### Minimum direct gaps of crystals that contain gallium: calculated values

Using Elk and AM05, we determined the minimum direct gaps of 9 crystals that contain gallium. The table summarizes these results. The crystal structures had been relaxed with PBEsol before these calculations. The mean atomic mass was not a result of the calculations but followed from the chemical formula.

```
crystal     structure  mean atomic mass (u)  minimum direct gap (eV)
GaAlN2           R-3m                  31.2                    2.825
AlGa2Sb2As       P3m1                  80.8                    0.222
Al2GaAs3        I-4m2                  58.1                    1.234
AlGa2AsP2        P3m1                  50.5                    1.477
Y3GaN4           Cmmm                  49.1                    0.529
ScGaN2           P3m1                  35.7                    2.351
Ga3InP4         P-4m2                  56.0                    1.369
GaAlN2           P3m1                  31.2                    2.918
GaP          wurtzite                  50.3                    1.351
```

The largest minimum direct gap in the table was found for GaAlN2 (P3m1), at 2.918 eV, and the smallest for AlGa2Sb2As, at 0.222 eV. The data showed a general tendency for the minimum direct gap to be smaller where the mean atomic mass was higher. The comparison of Ga3InP4 with Y3GaN4 ran counter to this: a mean atomic mass of 56.0 u against 49.1 u came with a minimum direct gap of 1.369 eV against 0.529 eV, so the minimum direct gap of Ga3InP4 was larger. For the 4 crystals that contain nitrogen, the mean minimum direct gap came to 2.156 eV. For the remaining crystals it came to 1.131 eV.